For 15 crystals that contain molybdenum, the formation energy, density and mean nearest-neighbour distance were calculated with SOGGA in VASP and collected in the table below. The column of mean atomic mass was derived from the chemical formula alone and was not calculated.

```
crystal           formation energy (eV/atom)  density (g/cm³)  mean atomic mass (u)  mean nearest-neighbour distance (Å)
NbAl6Mo (P4/mmm)                      -0.342              4.8                 43.84                               2.6850
BaMo2O6 (P-31m)                       -2.235              5.2                 47.25                               2.0365
BaWMoO6 (P312)                        -2.275              6.3                 57.01                               2.0271
TiMoCN (P4mm)                         -0.821              7.2                 42.46                               2.1107
ZrMo2CN2 (Imm2)                       -0.706              8.3                 53.86                               2.1319
Mo3B2 (P4/mbm)                        -0.466              9.2                 61.89                               2.1877
Nb3Mo (Fm-3m)                         -0.062              9.3                 93.67                               2.7883
NbCu6Mo (P4/mmm)                       0.212              9.4                 71.27                               2.5277
NbCo6Mo (P4/mmm)                      -0.081              9.9                 67.81                               2.4988
TaMoC2 (P-6)                           0.003             11.1                 75.23                               2.1023
Ta3MoC4 (Pmmm)                        -0.479             13.3                 85.86                               2.1964
Ru2WMo (P4/mmm)                        0.070             13.9                120.48                               2.7158
Rh2WMo (P4/mmm)                       -0.195             14.1                121.40                               2.7139
Pd5Pt3Mo4 (C2)                        -0.261             14.3                125.10                               2.6965
Pt2WMo (P4/mmm)                       -0.247             18.7                167.49                               2.6997
```

The largest mean nearest-neighbour distance in the table belonged to Nb3Mo (2.7883 Å), the smallest to BaWMoO6 (2.0271 Å). Where the mean nearest-neighbour distance was larger, the mean atomic mass was mostly higher too.

Not every pair followed it. NbAl6Mo had a larger mean nearest-neighbour distance than TaMoC2 (2.6850 Å against 2.1023 Å), but a mean atomic mass of 43.84 u, which was lower than the 75.23 u of TaMoC2. Although NbAl6Mo and Rh2WMo were close in mean nearest-neighbour distance, at 2.6850 Å and 2.7139 Å, their mean atomic masses of 43.84 u and 121.40 u were clearly apart.